Crystals of space group P2 compared by net spin moments per atom

For 11 crystals of space group P2, we calculated the net spin moments per atom with PBE, using VASP. The results are collected in the table that follows. Only the mean atomic mass does not come from the calculations, since it is determined by the formula.

| crystal | net moment per atom (μB) | mean atomic mass (u) |
|---|---|---|
| Co2Cu2As | 0.00 | 64.0 |
| CrCo2WO8 | 0.17 | 40.1 |
| HfTi2VS8 | 0.08 | 48.5 |
| HfTi2VO8 | 0.08 | 37.8 |
| VCrSi4 | 0.00 | 35.9 |
| VMoSi4 | 0.00 | 43.2 |
| TaVSi4 | 0.00 | 57.4 |
| HfV2MoO8 | 0.33 | 42.0 |
| Co2NiCu3Ir2 | 0.56 | 94.0 |
| Fe2WMoO8 | 0.67 | 43.3 |
| HfTi2VSe8 | 0.09 | 79.7 |

Among these crystals, no consistent link between the mean atomic mass and the net spin moment per atom stands out. VMoSi4 and Fe2WMoO8 are a near match in mean atomic mass (43.2 u and 43.3 u) but not in net spin moment per atom, which is 0.00 μB for VMoSi4 and 0.67 μB for Fe2WMoO8.

Whether every crystal listed here can actually be made is a question these calculations do not answer, and some of them have so far existed only in theory.